The following table summarises the volume per atom, density and lattice parameter b of 6 crystals of space group Pmn2_1, each calculated with RPBE as implemented in VASP 6.6.1.

```
crystal  volume per atom (Å³)  density (g/cm³)  b (Å)
Al2SeS                  26.49             2.59   5.95
Pt2SiGe                 16.39            12.43   5.85
Pd2SiGe                 16.14             8.07   5.88
Ir2SiGe                 15.47            13.02   5.63
Ni2SiGe                 13.28             6.82   5.37
Co2SiGe                 12.68             7.16   5.51
```

The largest lattice parameter b in the table belongs to Al2SeS, with 5.95 Å, and the smallest lattice parameter b to Ni2SiGe, with 5.37 Å. Looking down the table, one sees that the lattice parameter b mostly follows the volume per atom: crystals with a larger volume per atom usually have a larger lattice parameter b. The trend does not hold for Pt2SiGe and Pd2SiGe. Although Pt2SiGe has the larger volume per atom of the two (16.39 Å³ against 16.14 Å³), its lattice parameter b is smaller than that of Pd2SiGe (5.85 Å against 5.88 Å). Consider Ni2SiGe 5.37 Å, Pd2SiGe 5.88 Å, Pt2SiGe 5.85 Å. Here one element is exchanged for the one below it in the same group, but the lattice parameter b does not follow a single direction.